We look at 11 crystals of three elements. Their density of states near the Fermi level, basal-plane Drude plasma energy, c-axis product of resistivity and mean free path and basal-plane phonon-limited resistivity at 300 K were calculated with PBEsol. The code was the unnamed code.

```
crystal   structure  DOS within 0.2 eV of the Fermi level (states/eV per atom)  basal-plane Drude plasma energy (eV)  c-axis product of resistivity and mean free path (×10⁻¹⁶ Ω m²)  basal-plane phonon-limited resistivity at 300 K (μΩ cm)
SrCuO2       P4/mmm                                                      0.179                                  5.04                                                          2026.4                                                     6.61
CuPdSn2       P-3m1                                                      0.335                                  7.76                                                            12.6                                                     7.42
Al3Co2Ag     P4/mmm                                                      0.515                                  4.19                                                            11.5                                                    12.21
YZrN2          R-3m                                                      0.233                                  6.10                                                            11.0                                                    12.60
Ti2AlN          R3m                                                      0.466                                  4.09                                                            18.9                                                    14.62
WMoC           P3m1                                                      0.463                                  6.21                                                             6.2                                                    14.72
YNi2Si2      I4/mmm                                                      0.617                                  4.51                                                             7.7                                                    21.15
Ta2CuIr      I4/mmm                                                      0.745                                  5.72                                                             9.0                                                    23.24
BaRu2As2     I4/mmm                                                      0.342                                  3.20                                                            31.1                                                    24.74
TiNbAl2      I4/mmm                                                      0.666                                  4.53                                                             8.9                                                    25.17
TiCoAg2        P4mm                                                      0.647                                  3.86                                                             9.8                                                    37.51
```

The density of states near the Fermi level ranges from 0.179 states/eV per atom for SrCuO2 to 0.745 states/eV per atom for Ta2CuIr. There is a tendency here. A higher density of states near the Fermi level mostly means a higher basal-plane phonon-limited resistivity at 300 K.

The tendency does not hold for Al3Co2Ag and BaRu2As2. The density of states near the Fermi level is 0.515 states/eV per atom for Al3Co2Ag and 0.342 states/eV per atom for BaRu2As2. The basal-plane phonon-limited resistivity at 300 K is 12.21 μΩ cm for Al3Co2Ag and 24.74 μΩ cm for BaRu2As2, so lower for Al3Co2Ag. The mean density of states near the Fermi level is 0.593 states/eV per atom for the 3 crystals that contain titanium, and 0.429 states/eV per atom for the others.